Crystals of space group P422: Debye temperature, mean nearest-neighbour distance, lattice parameter c and bulk modulus

The table below lists the Debye temperature, mean nearest-neighbour distance, lattice parameter c and bulk modulus of 8 crystals of space group P422, all calculated with MACE-MPA-0 in MACE 0.3.16.

| crystal | elastic Debye temperature (K) | mean nearest-neighbour distance (Å) | c (Å) | bulk modulus (GPa) |
|---|---|---|---|---|
| ZrHfGe2O8 | 495.4 | 1.88 | 4.78 | 223 |
| Ta8BC3 | 369.1 | 2.41 | 5.10 | 267 |
| Ta8B3C | 396.2 | 2.45 | 5.02 | 262 |
| Al8Co2NiPt | 410.7 | 2.46 | 5.15 | 116 |
| Nb8FeCoSi2 | 438.9 | 2.58 | 5.11 | 200 |
| Mn2In8NiCu | 217.9 | 2.78 | 5.61 | 57 |
| Mn2ZnIn8Cu | 199.4 | 2.81 | 5.51 | 52 |
| Mn2In8CuAg | 193.1 | 2.82 | 5.67 | 53 |

The bulk modulus runs from 52 GPa for Mn2ZnIn8Cu up to 267 GPa for Ta8BC3. As a rule, though with exceptions, the bulk modulus is lower where the mean nearest-neighbour distance is larger. Compare Ta8BC3 and ZrHfGe2O8: Ta8BC3 has a mean nearest-neighbour distance of 2.41 Å and ZrHfGe2O8 one of 1.88 Å, so Ta8BC3 has the larger mean nearest-neighbour distance. Its bulk modulus is higher, though: 267 GPa for Ta8BC3, 223 GPa for ZrHfGe2O8.